Below are calculated values of the formation energy and volume per atom for 10 crystals of space group P-6m2, obtained with PBE in VASP. The mean atomic mass is not a result of the calculations but follows directly from the formula.

```
crystal,mean atomic mass (u),formation energy (eV/atom),volume per atom (Å³)
InAg9Bi2,125.30,0.122,21.1
Sc2CuSnN4,41.02,-0.486,13.6
In2NiCu2Au,102.07,0.034,16.6
Al3InN4,31.47,-0.750,11.6
TiBeB,22.56,-0.547,9.8
Al3Co2Cu3,48.68,-0.157,13.2
LiLa2ZnTl2,126.48,-0.322,26.8
Ni3CuBi2,109.60,0.274,16.5
V4Ga2PN,48.52,-0.527,13.3
AlGa3Ni6Au6,110.63,-0.099,14.5
```

Across the table, the formation energy ranges from -0.750 eV/atom for Al3InN4 to 0.274 eV/atom for Ni3CuBi2. The formation energy tends to follow the mean atomic mass, being higher for most crystals whose mean atomic mass is higher. LiLa2ZnTl2 and In2NiCu2Au go against this tendency: with a mean atomic mass of 126.48 u, LiLa2ZnTl2 exceeds In2NiCu2Au (102.07 u) in this respect, yet its formation energy, -0.322 eV/atom, is lower than that of In2NiCu2Au, 0.034 eV/atom. InAg9Bi2 and LiLa2ZnTl2 have nearly the same mean atomic mass (125.30 u and 126.48 u), yet their formation energy differs clearly, 0.122 eV/atom against -0.322 eV/atom. Taken as a group, the 3 crystals that contain nitrogen average -0.588 eV/atom in formation energy, against -0.099 eV/atom for all other entries.

Calculations with PBE usually give slightly larger volumes than measured and therefore slightly lower densities.